Results for point defects in crystals that contain sulfur: defect formation energy and maximum atomic spin moment

Here you will find 7 point defects in crystals that contain sulfur together with their defect formation energy and maximum atomic spin moment. Every value comes from an r2SCAN+D3(BJ) calculation run in GPAW.

```
crystal,crystal structure,defect,defect formation energy (eV),max. spin moment of an atom (μB)
BiSI,Pnma,"Bi-on-S antisite, cell of 24 atoms",2.2,0.13
BiSBr,Pnma,"S-on-Br antisite, cell of 24 atoms",2.2,0.43
TiSn2Se2S4,P3m1,"Se vacancy (next to 3 Ti), cell of 35 atoms",2.3,0.51
Hf3TiS8,P2/m,"S vacancy (site 2 of 3), cell of 23 atoms",3.2,0.82
Ga2SeS,R3m,"Ga-on-S antisite, cell of 28 atoms",3.7,0.12
Hf2SeS3,P3m1,"Se vacancy, cell of 23 atoms",4.1,0.00
VMoS4,P-6m2,"V vacancy, cell of 23 atoms",5.3,0.58
```

We see no clear connection between defect formation energy and maximum atomic spin moment across these crystals. All defects here carry no charge. Their energies refer to atoms exchanged with the pure elements.